### Calculated transverse speed of sound and density of states near the Fermi level of crystals that contain titanium

For 11 crystals that contain titanium, we calculated the transverse speed of sound and density of states near the Fermi level with PBEsol in SIESTA, and the results are collected in the table below. Mean atomic masses were taken from the formulas and are not results of the calculations.

| crystal | structure | mean atomic mass (u) | transverse speed of sound (km/s) | DOS within 0.2 eV of the Fermi level (states/eV per atom) |
|---|---|---|---|---|
| TiMoN2 | P-3m1 | 43.0 | 5.60 | 0.267 |
| TiSi | Pnma | 38.0 | 4.91 | 0.300 |
| Zr3TiN4 | Pm-3m | 47.2 | 4.89 | 0.380 |
| HfTiN2 | P4/mmm | 63.6 | 4.27 | 0.387 |
| TiVC2 | P4/mmm | 30.7 | 6.26 | 0.410 |
| TiAl3 | I4/mmm | 32.2 | 5.25 | 0.433 |
| TiInCu2 | Heusler | 72.4 | 2.56 | 0.476 |
| TiVGe2 | Pmmm | 61.0 | 3.03 | 0.719 |
| TiZn3 | Cu3Au type | 61.0 | 2.98 | 0.766 |
| TiTaRu2 | P4/mmm | 107.7 | 2.59 | 0.772 |
| TiCrH | Amm2 | 33.6 | 3.61 | 0.773 |

Of all entries, TiVC2 has the highest transverse speed of sound (6.26 km/s) and TiInCu2 the lowest (2.56 km/s). Across the table, mean atomic mass and transverse speed of sound broadly move in opposite directions. For TiMoN2 and TiCrH, the trend does not hold: the mean atomic mass is 43.0 u for TiMoN2 and 33.6 u for TiCrH, whereas the transverse speed of sound is 5.60 km/s and 3.61 km/s, respectively, so the transverse speed of sound of TiMoN2 is higher.